The table below collects the mean nearest-neighbour distance, density and band gap for 13 crystals of three elements, computed with PBE+D3(BJ) in CP2K. The mean atomic mass column isn't a calculated result, since it simply follows from the formula.

```
crystal           mean nearest-neighbour distance (Å)  mean atomic mass (u)  density (g/cm³)  band gap (eV)
In2SeS2 (P-3m1)                                  2.51                    75             4.57          0.000
Sn3Se2S4 (C2/m)                                  2.62                    71             4.99          0.614
AlGa3P4 (P-43m)                                  2.36                    45             3.67          1.683
La2CuO4 (I4/mmm)                                 2.22                    58             6.64          0.000
AlInAs2 (R3m)                                    2.50                    73             4.72          0.491
SrInSn (Pnma)                                    3.15                   107             5.88          0.000
SrZn2As2 (P-3m1)                                 2.65                    74             5.55          0.326
Cd3HgSe4 (Pm)                                    2.66                   107             6.12          0.149
CsClO3 (R3m)                                     1.88                    43             3.49          4.978
SrZn2P2 (P-3m1)                                  2.56                    56             4.65          0.800
Sr2TeSe (P4/mmm)                                 3.22                    95             4.74          2.059
SiGe3Sn2 (Cm)                                    2.50                    81             5.06          0.000
MgZn2O3 (P6_3mc)                                 1.99                    34             4.62          1.324
```

Most of the time, the crystal with the higher density is the one with the smaller band gap. Take Sn3Se2S4 and In2SeS2, though. The density of Sn3Se2S4 is higher, 4.99 g/cm³ to 4.57 g/cm³, but its band gap, at 0.614 eV, is larger than the 0.000 eV of In2SeS2. Nothing in the table has a density above that of La2CuO4, 6.64 g/cm³, or below that of CsClO3, 3.49 g/cm³.